For 9 crystals with the bcc structure I ran PET-OMat-S calculations in UPET. The table gives the resulting elastic constant C44, elastic constant C12 and lattice parameter a.

| crystal | C44 (GPa) | C12 (GPa) | a (Å) |
|---|---|---|---|
| Mg | 31.0 | 35.84 | 3.565 |
| Ag | 51.0 | 90.92 | 3.296 |
| Na | 5.6 | 7.43 | 4.196 |
| Bi | 15.7 | 51.63 | 4.023 |
| Sn | 8.9 | 38.19 | 3.811 |
| W | 137.7 | 194.29 | 3.186 |
| Sr | 12.7 | 10.23 | 4.756 |
| Sb | 18.6 | 51.32 | 3.792 |
| Ni | 156.6 | 221.87 | 2.788 |

Of all entries, Sr has the largest lattice parameter a (4.756 Å) and Ni the smallest (2.788 Å). The lattice parameter a and the elastic constant C44 tend to move in opposite directions here. Bi and Sn go against this. Bi has the larger lattice parameter a (4.023 Å against 3.811 Å), yet its elastic constant C44 is higher: 15.7 GPa against 8.9 GPa.